### Computed volume per atom and maximum atomic spin moment of crystals that contain silicon

The table below lists the volume per atom and maximum atomic spin moment of 6 crystals that contain silicon, calculated with PBEsol in VASP.

| crystal | structure | volume per atom (Å³) | max. spin moment of an atom (μB) |
|---|---|---|---|
| GdScSi4 | I-4m2 | 17.88 | 6.728 |
| Fe6SiGeSn | P-6 | 12.62 | 2.312 |
| Co5Ni2SiGe3 | P-6m2 | 11.59 | 0.863 |
| V2Ni6Si3Ge | P3m1 | 11.49 | 0.929 |
| VSiC2 | P3m1 | 10.87 | 0.193 |
| Mg2Cu2SiGeO8 | Imm2 | 9.79 | 0.599 |

Crystals with a larger volume per atom tend to have a larger maximum atomic spin moment as well, although the trend is not strict. An exception is Co5Ni2SiGe3: its volume per atom (11.59 Å³) is larger than that of V2Ni6Si3Ge (11.49 Å³), yet its maximum atomic spin moment (0.863 μB) is smaller than that of V2Ni6Si3Ge (0.929 μB). The volume per atom ranges from 9.79 Å³ for Mg2Cu2SiGeO8 to 17.88 Å³ for GdScSi4.